### Calculated mean nearest-neighbour distance, maximum atomic spin moment and electron affinity of sheets that contain chlorine

We consider 8 sheets that contain chlorine. Their mean nearest-neighbour distance, maximum atomic spin moment and electron affinity were calculated at the rVV10 level with the unnamed plane-wave code and are listed in the table.

| crystal | form | mean nearest-neighbour distance (Å) | max. spin moment of an atom (μB) | electron affinity (eV) |
|---|---|---|---|---|
| CoCl2 | 4 layers | 2.4549 | 2.51 | 6.08 |
| CrCl3 | 2 layers | 2.3676 | 2.64 | 5.03 |
| CrClO | single layer | 2.1113 | 2.40 | 5.08 |
| FeCl3 | single layer | 2.4131 | 3.82 | 6.88 |
| CdNiCl4 | 2 layers | 2.4813 | 1.50 | 5.77 |
| TiGaCl6 | 2 layers | 2.4187 | 0.63 | 5.37 |
| MnZnCl4 | 2 layers | 2.5133 | 4.35 | 4.74 |
| MnCl3 | 2 layers | 2.2889 | 3.43 | 6.23 |

Of all entries, MnZnCl4 shows the largest maximum atomic spin moment and TiGaCl6 the smallest, at 4.35 μB and 0.63 μB respectively. Within this table, the maximum atomic spin moment and the mean nearest-neighbour distance show no clear relation.